Table of bulk modulus and Debye temperature for crystals that contain tin

This update covers 10 crystals that contain tin, with the bulk modulus and Debye temperature of each calculated with MACE-MPA-0 in MACE.

```
crystal              bulk modulus (GPa)  elastic Debye temperature (K)
TiSn3Te4S4 (C2/m)                 26.39                            166
HfSn3Se4S4 (R3m)                  31.53                            220
Ge2Sn4Se3S3 (P2/m)                55.73                            239
Zr3Sn3N8 (R3)                     95.44                            278
CoNiSn2 (P-3m1)                  112.93                            282
Zr3TiPd4Sn4 (P-43m)              111.64                            285
BaSnO3 (R-3)                      83.84                            304
MgGe2SnO7 (C2)                   132.97                            460
MgTiGeSnO6 (R3)                  113.24                            464
HfGe2SnO8 (I-4)                  197.13                            473
```

As a rough rule here, the higher the bulk modulus, the higher the Debye temperature. Compare CoNiSn2 with BaSnO3. The bulk modulus is higher for CoNiSn2 (112.93 GPa against 83.84 GPa), but the Debye temperature of CoNiSn2 is lower (282 K against 304 K). Compare CoNiSn2 and MgTiGeSnO6. Their bulk modulus values, 112.93 GPa and 113.24 GPa, are nearly equal, whereas their Debye temperature values, 282 K and 464 K, are clearly apart.